## Net spin moment per atom, band gap and volume per atom across crystals that contain iodine

The following table covers 7 crystals that contain iodine and gives their net spin moment per atom, band gap and volume per atom as calculated with PBE in GPAW 26.7.0.

| crystal | structure | net moment per atom (μB) | band gap (eV) | volume per atom (Å³) |
|---|---|---|---|---|
| MnZnPI | Cm | 0.0 | 0.0 | 26.48 |
| MnCdAsI | P3m1 | 1.1 | 0.0 | 25.24 |
| Mn2PI | P-6m2 | 1.9 | 0.0 | 20.04 |
| ScV2IN2 | P-6m2 | 0.1 | 0.0 | 14.26 |
| MnHI | P6_3/mmc | 1.7 | 0.0 | 25.89 |
| K2ReI3Cl3 | Fmm2 | 0.3 | 0.8 | 35.83 |
| KMnI3 | P6_3/mmc | 0.0 | 1.7 | 39.71 |

KMnI3 tops the table in volume per atom with 39.71 Å³. ScV2IN2 sits at the bottom with 14.26 Å³. The volume per atom and the band gap mostly increase together across the table.